The following mean nearest-neighbour distance, minimum direct gap, effective electron mass and density of 8 crystals of four elements were calculated with SIESTA at the LDA+U level.

```
crystal            mean nearest-neighbour distance (Å)  minimum direct gap (eV)  electron mass (mₑ)  density (g/cm³)
Ba3ZrHf2O9 (Cmmm)                                 2.23                      3.5                0.45              7.9
CaZrPb2O6 (P4mm)                                  2.14                      1.7                0.31              7.3
ZrTiPb2O6 (Pmm2)                                  2.05                      2.5                0.30              8.2
Sr2NiPtO6 (P-3m1)                                 2.03                      1.2                1.19              7.0
TiGeSn2O8 (Cmm2)                                  1.95                      1.9                0.30              6.1
Li8TiSnO8 (Amm2)                                  1.89                      3.4                0.76              3.2
Li8GeSnO8 (Amm2)                                  1.87                      3.2                0.59              3.5
Li8SiSnO8 (Amm2)                                  1.83                      3.4                0.67              3.2
```

Where the density is higher, the mean nearest-neighbour distance is mostly larger too. The tendency does not hold for ZrTiPb2O6 and Ba3ZrHf2O9. With a higher density (8.2 g/cm³ against 7.9 g/cm³), ZrTiPb2O6 still has a smaller mean nearest-neighbour distance (2.05 Å against 2.23 Å).